Crystals of space group P6/mmm that contain boron compared by formation energy and elastic constant C11

This table brings together 7 crystals of space group P6/mmm that contain boron and their formation energy and elastic constant C11. The numbers come from PET-OMat-S calculations run in UPET.

```
crystal    formation energy (eV/atom)  C11 (GPa)
LiPt3B                         −0.498      258.9
ScFe3B2                        −0.426      303.6
DyLuIr6B4                      −0.687      434.7
Mg2CrB6                        −0.190      466.2
Mg2ReB6                        −0.078      497.9
Mg2MoB6                        −0.219      507.8
Mg2WB6                         −0.179      533.9
```

- As a rule of thumb, the elastic constant C11 tends to be higher where the formation energy is higher. There are exceptions.
- Not all crystals follow this pattern. The formation energy is higher for LiPt3B (−0.498 eV/atom) than for DyLuIr6B4 (−0.687 eV/atom), whereas the elastic constant C11 of LiPt3B (258.9 GPa) is lower than that of DyLuIr6B4 (434.7 GPa).
- The series Mg2CrB6 466.2 GPa, Mg2MoB6 507.8 GPa, Mg2WB6 533.9 GPa changes only one element, each time to the next one down the group, and the elastic constant C11 goes up every time.
- The 4 crystals that contain magnesium have a mean elastic constant C11 of 501.4 GPa. The others average 332.4 GPa.
- No crystal here goes above the elastic constant C11 of Mg2WB6, which is 533.9 GPa, or below that of LiPt3B, which is 258.9 GPa.